### Computed values of elastic constant C33, formation energy and bulk modulus for crystals that contain niobium

The table lists the elastic constant C33, formation energy and bulk modulus of 12 crystals that contain niobium, calculated with PBEsol in the unnamed plane-wave code.

```
crystal    structure  C33 (GPa)  formation energy (eV/atom)  bulk modulus (GPa)
Ta4NbN5        P-6m2        849                      −1.334              358.70
HfTaNb2N4       P4mm        540                      −1.322              320.86
Ta2NbN3        P-62c        687                      −1.337              319.29
HfNbV2N4       P-6m2        664                      −1.309              316.81
HfTaNb2C4      I-4m2        712                      −0.751              309.06
ZrTiNb2N4       P4mm        636                      −1.523              302.20
Ta5NbC3         P31m        514                      −0.646              266.79
NbMo5         P4/mmm        468                      −0.059              263.79
TaNb3P4         R-3m        252                      −0.649              187.48
Nb7V          I4/mmm        266                       0.024              182.02
Ta2NbP3        P-62c        285                      −0.431              166.00
ZrNbSi2         R-3m        177                      −0.516              139.58
```

The bulk modulus and the elastic constant C33 mostly rise together: crystals with a higher bulk modulus usually show a higher elastic constant C33. The tendency does not hold for HfTaNb2N4 and HfTaNb2C4. Although HfTaNb2N4 has a higher bulk modulus (320.86 GPa, compared with 309.06 GPa), its elastic constant C33 is lower: 540 GPa against 712 GPa. TaNb3P4 and Ta2NbP3 form a second exception: TaNb3P4 has the higher bulk modulus (187.48 GPa against 166.00 GPa), yet its elastic constant C33 is lower (252 GPa against 285 GPa). The 5 crystals that contain nitrogen have a mean bulk modulus of 323.57 GPa, the others one of 216.39 GPa. With 358.70 GPa, Ta4NbN5 has the highest bulk modulus of all, while the bulk modulus of ZrNbSi2, 139.58 GPa, is the lowest in the table.